Using Elk, we computed the band gaps of 10 crystals of three elements at the PBE level. The results are listed in the table. Structural relaxation had been carried out separately with PBEsol before the properties were computed. Unlike the other columns, the mean atomic mass does not result from the calculations and is obtained from the formula alone. As is usual for PBE, the calculated band gaps are expected to be smaller than measured ones.

| crystal | structure | band gap (eV) | mean atomic mass (u) |
|---|---|---|---|
| AlPtMo6 | Pm-3 | 0.000 | 100 |
| LiIn2Pd | Heusler | 0.000 | 86 |
| AlInAs2 | R3m | 0.592 | 73 |
| TiTaAl2 | I4/mmm | 0.000 | 71 |
| NbPbO3 | cubic perovskite | 0.000 | 70 |
| AlGa2As3 | P3m1 | 0.782 | 65 |
| GaAlAs2 | P3m1 | 0.767 | 62 |
| TiMoH | Cm | 0.000 | 48 |
| Sc3AlN4 | P-43m | 2.536 | 27 |
| CaTiO3 | cubic perovskite | 1.928 | 27 |

For the majority of entries, a crystal whose band gap is larger than that of another has a lower mean atomic mass. For AlInAs2 and TiMoH the trend is reversed: AlInAs2 has the larger band gap of the two (0.592 eV against 0.000 eV), while its mean atomic mass is higher (73 u against 48 u).